Crystals of three elements: volume per atom and estimated Vickers hardness

For 11 crystals of three elements I ran GFN1-xTB calculations in tblite 0.8.0. The table shows the resulting volume per atom and estimated Vickers hardness.

```
crystal           volume per atom (Å³)  estimated Vickers hardness (GPa)
In6AsP5 (C222)                  26.830                              3.56
AlIn4P5 (I-4m2)                 25.379                              4.01
AlInP2 (Cm)                     23.742                              4.59
Al2InP3 (I-4m2)                 23.086                              4.73
GaAlAs2 (Pmn2_1)                22.792                              4.38
Al2GaAs3 (I-4m2)                22.437                              4.29
GaAlP2 (Pmn2_1)                 21.922                              5.49
Al3AsP2 (I-4m2)                 21.464                              5.25
B3AsP2 (Imm2)                   12.334                             20.04
B4AsP3 (I-42m)                  12.246                             20.06
B8P3N5 (Cm)                      8.104                             31.89
```

- Of all the entries, In6AsP5 comes out with the largest volume per atom (26.830 Å³), while the smallest volume per atom belongs to B8P3N5 (8.104 Å³).
- In general, the estimated Vickers hardness goes down as the volume per atom goes up. Where the volume per atom is larger, the estimated Vickers hardness tends to be lower.
- One case that doesn't fit is AlInP2 compared with Al2GaAs3. The volume per atom of AlInP2 is 23.742 Å³ and that of Al2GaAs3 is 22.437 Å³, but the estimated Vickers hardness of AlInP2 (4.59 GPa) is higher than the 4.29 GPa of Al2GaAs3.
- The mean volume per atom is 10.895 Å³ among the 3 crystals that contain boron, against 23.456 Å³ among those that don't.